Maximum atomic spin moment and maximum gap near the Fermi level of gallium vacancies

For 10 gallium vacancies, the maximum atomic spin moment and maximum gap near the Fermi level were calculated with PBE. The calculations were done in CP2K. The table shows the results.

```
crystal     crystal structure                                                            defect  max. spin moment of an atom (μB)  max. gap near the Fermi level (eV)
Al2GaBN4                 Aem2                                      Ga vacancy, cell of 31 atoms                               0.8                                1.71
GaAlN2                 Pmc2_1                                      Ga vacancy, cell of 31 atoms                               0.7                                2.07
Al3Ga2InN6                 Cm                        Ga vacancy (site 2 of 2), cell of 35 atoms                               0.7                                1.24
AlGaIn2O6                  R3                                      Ga vacancy, cell of 39 atoms                               0.5                                1.40
ZnGa2Te4                  I-4                        Ga vacancy (site 2 of 2), cell of 34 atoms                               0.5                                0.24
Al5GaAs6                 P3m1                                      Ga vacancy, cell of 47 atoms                               0.5                                0.91
AlGa3AsP3                 R3m                        Ga vacancy (site 3 of 3), cell of 31 atoms                               0.3                                0.96
GaS                         –                               Ga vacancy, sheet, cell of 35 atoms                               0.3                                1.62
Ga2SeS                      –  Ga vacancy (next to 1 Ga, 2 S and 1 Se), sheet, cell of 35 atoms                               0.3                                1.76
YGa2BiO6                   R3                        Ga vacancy (site 1 of 2), cell of 29 atoms                               0.2                                2.36
```

There is no obvious pattern linking the maximum atomic spin moment to the maximum gap near the Fermi level in these data. Of all crystals in the table, the Ga vacancy in YGa2BiO6 has the largest maximum gap near the Fermi level, at 2.36 eV. The Ga vacancy in ZnGa2Te4 has the smallest maximum gap near the Fermi level, at 0.24 eV.